The Fermi velocity, net spin moment per atom and density of states near the Fermi level listed here for 13 crystals that contain platinum are calculated values (r2SCAN, GPAW). Relaxation of the structures had been done earlier, with PBEsol.

| crystal | structure | mean Fermi velocity (×10⁵ m/s) | net moment per atom (μB) | DOS within 0.2 eV of the Fermi level (states/eV per atom) |
|---|---|---|---|---|
| Ni3Pt | Cu3Au type | 3.06 | 0.7 | 1.201 |
| Ni2Pt | I4/mmm | 3.41 | 0.6 | 1.173 |
| CoPt | CsCl type | 4.58 | 1.2 | 0.813 |
| CoPt3 | Cu3Au type | 4.24 | 0.8 | 0.795 |
| CoPt | P4/mmm | 4.69 | 1.2 | 0.736 |
| Co2Pt | CdI2 type | 4.56 | 1.3 | 0.703 |
| FeCoPt2 | Heusler | 4.50 | 1.5 | 0.681 |
| NiPt2 | fluorite | 3.15 | 0.7 | 0.680 |
| MnFePt | P3m1 | 4.67 | 2.3 | 0.581 |
| Fe2NiPt | Pmmm | 4.88 | 1.7 | 0.560 |
| MnPt | CsCl type | 7.65 | 2.3 | 0.435 |
| MnGaPt2 | Heusler | 7.67 | 1.1 | 0.434 |
| MnCoPt2 | P3m1 | 6.22 | 1.6 | 0.432 |

Crystals that contain manganese (4 in the table) average 1.8 μB in net spin moment per atom, while the others average 1.1 μB. A larger net spin moment per atom generally goes with a higher Fermi velocity here, though not in every case. Not every pair fits. Although the net spin moment per atom of MnFePt is larger than that of MnGaPt2 (2.3 μB, 1.1 μB), its Fermi velocity, 4.67 ×10⁵ m/s, is lower than the 7.67 ×10⁵ m/s of MnGaPt2. FeCoPt2 is another exception: its net spin moment per atom is larger than that of CoPt (P4/mmm) (1.5 μB against 1.2 μB), yet its Fermi velocity, 4.50 ×10⁵ m/s, is lower than the 4.69 ×10⁵ m/s of CoPt (P4/mmm).